# Computed minimum direct gaps of crystals that contain lead

We calculated the minimum direct gaps of 9 crystals that contain lead. The method was LDA, and the program was VASP 6.6.1. The results are in the table. We did not relax the structures here. That had been done earlier with HSE06. The mean atomic mass in the table followed directly from each formula.

| crystal | minimum direct gap (eV) | mean atomic mass (u) |
|---|---|---|
| Nb6PbO16 (Amm2) | 2.31 | 44.4 |
| SiPbO4 (F-43m) | 1.20 | 49.9 |
| K2Ge2Pb2O7 (P-3) | 3.23 | 57.7 |
| ScTaPb2O6 (P2_1/c) | 2.49 | 73.6 |
| ScTaPb2O6 (Fm-3m) | 2.48 | 73.6 |
| SnPbO3 (I4/mcm) | 2.03 | 74.8 |
| MgPb2S3 (Immm) | 1.17 | 89.1 |
| SnPb4TeSe4 (R3m) | 0.16 | 139.1 |
| Pb2TeSe (C2/m) | 0.46 | 155.2 |

The minimum direct gap was largest for K2Ge2Pb2O7 (3.23 eV) and smallest for SnPb4TeSe4 (0.16 eV). Minimum direct gap and mean atomic mass tended to move in opposite directions. A larger minimum direct gap usually came with a lower mean atomic mass.

The tendency failed for ScTaPb2O6 (P2_1/c) and SiPbO4. ScTaPb2O6 (P2_1/c) had a larger minimum direct gap (2.49 eV against 1.20 eV). But its mean atomic mass of 73.6 u was higher than the 49.9 u of SiPbO4. Likewise, K2Ge2Pb2O7 did not follow the pattern when set against Nb6PbO16. Its minimum direct gap was larger: 3.23 eV compared with 2.31 eV. Its mean atomic mass was nevertheless higher: 57.7 u compared with 44.4 u. Among the crystals that contain oxygen, 6 in all, the minimum direct gap averaged 2.29 eV. The remaining crystals averaged 0.60 eV.